## Computed volume per atom and density across crystals that contain manganese

Table of volume per atom and density, calculated with SevenNet-0 in SevenNet, covering 11 crystals that contain manganese. The column of mean atomic mass was worked out from the formulae, not calculated.

```
crystal     structure  volume per atom (Å³)  density (g/cm³)  mean atomic mass (u)
ScMn6Sn6       P6/mmm                 17.50              7.9                 83.60
LaMn2Ge2       I4/mmm                 18.32              7.1                 78.81
MnNiSb          I-4m2                 17.31              7.5                 78.46
NbMnFe4        P6_3mc                 12.43              8.3                 61.87
Mn3SnC          Pm-3m                 11.82              8.3                 59.11
MnFeNi6          Cmmm                 11.15              8.6                 57.87
MnFe2       CdI2 type                 11.26              8.2                 55.54
MnAl4CoNi4       P4mm                 11.94              6.3                 45.66
NaMnP          P4/nmm                 17.07              3.5                 36.30
MnCoB2         Pmc2_1                  7.96              7.1                 33.87
MnBe12         I4/mmm                  8.07              2.6                 12.54
```

There is a general tendency here for a larger volume per atom to go with a higher mean atomic mass. Compare NaMnP with Mn3SnC: NaMnP has the larger volume per atom (17.07 Å³ against 11.82 Å³) but the lower mean atomic mass (36.30 u against 59.11 u). MnAl4CoNi4 and MnFeNi6 likewise break the pattern. Although the volume per atom of MnAl4CoNi4 is larger (11.94 Å³ against 11.15 Å³), its mean atomic mass is lower (45.66 u against 57.87 u). For MnNiSb and NaMnP the volume per atom is almost equal (17.31 Å³, 17.07 Å³), while the mean atomic mass is 78.46 u for the first and 36.30 u for the second.